This table collects the calculated elastic constant C44 and elastic constant C12 of 8 crystals that contain sulfur. All values come from r2SCAN+D3(BJ) calculations carried out in GPAW.

| crystal | structure | C44 (GPa) | C12 (GPa) |
|---|---|---|---|
| Rb2S | antifluorite | 7 | 12.45 |
| HfSnS4 | P3m1 | 8 | 32.52 |
| Al4Se3S | P3m1 | 8 | 28.88 |
| SnSeS | P-3m1 | 10 | 33.68 |
| In4Se3S | P3m1 | 10 | 25.69 |
| Mg3HgSe2S2 | P3m1 | 15 | 48.31 |
| TiS2 | CdI2 type | 15 | 31.99 |
| CdS | zinc blende | 26 | 58.11 |

The highest elastic constant C12 in the table belongs to CdS, at 58.11 GPa, and the lowest to Rb2S, at 12.45 GPa. The elastic constants C44 and elastic constants C12 broadly rise together: crystals with a higher elastic constant C44 mostly show a higher elastic constant C12. Compare In4Se3S with HfSnS4: the elastic constant C44 is 10 GPa for In4Se3S and 8 GPa for HfSnS4, so higher for In4Se3S, whereas the elastic constant C12 of In4Se3S, 25.69 GPa, is lower than that of HfSnS4, 32.52 GPa.